Table of distance to the site's neighbours and change in volume per atom for point defects in crystals that contain aluminium

The 19 point defects in crystals that contain aluminium in the table come with their distance to the site's neighbours and change in volume per atom. These are MACE-MPA-0 results from MACE 0.3.16.

```
crystal      crystal structure                      defect  mean distance to neighbours (Å)  change in volume (%)
Al2In2SbAs3                R3m  Si-doped, cell of 32 atoms                             2.50                 −1.62
Mg2Al5                  I4/mmm  Ag-doped, cell of 35 atoms                             2.95                 −0.88
Al2Ga2AsN3                P3m1  Zn-doped, cell of 32 atoms                             2.06                 −0.39
AlIn3BiSb3                 R3m  Zn-doped, cell of 32 atoms                             2.74                 −0.20
GaAl3As4                    Pm                    16.7% Ge                             2.51                 −0.10
AlIn2AsP2                I-4m2  Ge-doped, cell of 30 atoms                             2.62                  0.04
AlIr                 CsCl type  Fe-doped, cell of 32 atoms                             2.61                  0.19
Al2CdS4                 spinel  Cl-doped, cell of 28 atoms                             2.67                  0.60
Al3In2Sb5                  R3m  Pb-doped, cell of 30 atoms                             2.93                  0.82
Al5InSb6                    Pm                    16.7% Sn                             2.73                  0.98
Al7Si                   P4/mmm  Hg-doped, cell of 64 atoms                             2.90                  1.04
Al3InAs4                 P-43m  Sn-doped, cell of 32 atoms                             2.68                  1.73
Al6As5P                     Cm  Sb-doped, cell of 24 atoms                             2.62                  1.77
GaAlAs2                    R3m  Hg-doped, cell of 28 atoms                             2.65                  1.97
Al2In2S5O                   C2                    12.5% Sn                             2.69                  2.94
BaAl2O4                 P6_322   S-doped, cell of 42 atoms                             2.24                  4.23
ScAlN2                     R3m  Si-doped, cell of 28 atoms                             2.45                  4.24
ScAlO3                     R3c                    12.5% Pb                             2.19                  5.08
Sc3AlN4                   R-3m                       25% S                             2.56                 11.98
```

The largest change in volume per atom in the table belongs to Sc3AlN4 with 25% S, at 11.98 %. The smallest belongs to Si-doped Al2In2SbAs3, at −1.62 %. In these crystals, change in volume per atom and distance to the site's neighbours do not appear to be related in any clear way. The 3 crystals that contain scandium have a mean change in volume per atom of 7.10 %. The others average 0.82 %.